For 7 crystals of three elements, we collect here the band gap, effective electron mass and effective hole mass as calculated with rVV10 using the unnamed plane-wave code.

| crystal | structure | band gap (eV) | electron mass (mₑ) | hole mass (mₑ) |
|---|---|---|---|---|
| Ga2BrN | P-6m2 | 0.37 | 0.8 | 1.5 |
| ZnSn3O4 | Pmm2 | 0.72 | 0.6 | 0.7 |
| ZnGe3O4 | Pmm2 | 0.97 | 0.8 | 0.8 |
| BePbS2 | P-6m2 | 1.01 | 1.2 | 1.5 |
| H4C8N | P-1 | 1.36 | 2.2 | 2.9 |
| Sr3PbO4 | Amm2 | 1.74 | 0.6 | 0.2 |
| SrSnBr4 | P4/nmm | 2.29 | 0.5 | 1.0 |

The effective hole mass and the effective electron mass tend to rise together, with a larger effective hole mass generally accompanied by a larger effective electron mass. SrSnBr4 does not fit this tendency: its effective hole mass is larger than that of ZnSn3O4 (1.0 mₑ against 0.7 mₑ), yet its effective electron mass is smaller (0.5 mₑ against 0.6 mₑ). At one end of the range sits H4C8N, with an effective electron mass of 2.2 mₑ. At the other end is SrSnBr4, with 0.5 mₑ. The mean effective electron mass is 0.7 mₑ among the 3 crystals that contain oxygen and 1.2 mₑ among the rest.